The elastic constant C12, elastic constant C11, density and shear modulus in this table came from r2SCAN calculations run in VASP 6.6.1, one for each of the 11 crystals that contain cadmium.

| crystal | structure | C12 (GPa) | C11 (GPa) | density (g/cm³) | shear modulus (GPa) |
|---|---|---|---|---|---|
| SrCd2Bi2 | P-3m1 | 27.25 | 69 | 7.41 | 16 |
| CdGeN2 | I-42d | 122.39 | 248 | 6.73 | 73 |
| CaCd3 | Cu3Au type | 35.62 | 53 | 6.38 | 17 |
| Ga2CdPbAs4 | I-42m | 45.73 | 86 | 6.01 | 31 |
| CdAs2O6 | P-31m | 150.74 | 353 | 5.94 | 71 |
| SrCd2As2 | P-3m1 | 33.79 | 106 | 5.91 | 32 |
| TiCdN2 | I-42d | 123.19 | 204 | 5.60 | 49 |
| Cd3HgSeS3 | P3m1 | 51.08 | 82 | 5.59 | 16 |
| MgCdO2 | P3m1 | 83.67 | 144 | 4.98 | 31 |
| Mg3CdO4 | Pm-3m | 106.36 | 270 | 4.89 | 96 |
| CdSiP2 | I-42d | 58.96 | 128 | 3.96 | 43 |

Averaged over the 3 crystals that contain oxygen, the shear modulus came to 66 GPa, and over the rest to 35 GPa. We saw shear modulus follow elastic constant C11 in the main, so that a higher elastic constant C11 usually went with a higher shear modulus. One exception was Cd3HgSeS3 against CaCd3. Cd3HgSeS3 had the higher elastic constant C11 (82 GPa against 53 GPa), yet its shear modulus was lower, 16 GPa against 17 GPa.